**Calculated maximum zone-centre phonon frequency without LO shift and density of crystals of space group Cm**

This table gives the maximum zone-centre phonon frequency without LO shift and density of 10 crystals of space group Cm. The values come from PET-OMAD-S calculations run in UPET. The column with the mean atomic mass comes from the formula alone.

```
crystal       max. phonon at Γ, no LO shift (cm⁻¹)  mean atomic mass (u)  density (g/cm³)
W3Mo5N8                                     644.65                 71.46            11.98
Sc2Nb2CuAu                                  254.03                 89.37             8.35
YSc3InN5                                    613.94                 40.86             5.63
Ga4Te2SeS                                   322.10                 80.64             5.59
YSc3GaN5                                    622.97                 36.35             5.24
YSc3AlN5                                    658.04                 32.08             4.72
Li4Sb3Br3                                   416.82                 63.28             3.81
Ca2Si2As3Br3                                401.91                 60.08             3.72
K4Sb3Br3                                    200.63                 76.14             3.54
ScBN2                                      1719.56                 20.95             3.09
```

Crystals with a higher mean atomic mass mostly have a lower maximum zone-centre phonon frequency without LO shift. This is a tendency, and exceptions occur. W3Mo5N8 and YSc3InN5 go against this tendency. W3Mo5N8 has the higher mean atomic mass of the two (71.46 u against 40.86 u). Yet its maximum zone-centre phonon frequency without LO shift is higher (644.65 cm⁻¹ against 613.94 cm⁻¹).

A mean maximum zone-centre phonon frequency without LO shift of 851.83 cm⁻¹ holds for the 5 crystals that contain nitrogen. The remaining crystals give a mean of 319.10 cm⁻¹. The highest maximum zone-centre phonon frequency without LO shift in the table belongs to ScBN2, at 1719.56 cm⁻¹. The lowest belongs to K4Sb3Br3, at 200.63 cm⁻¹.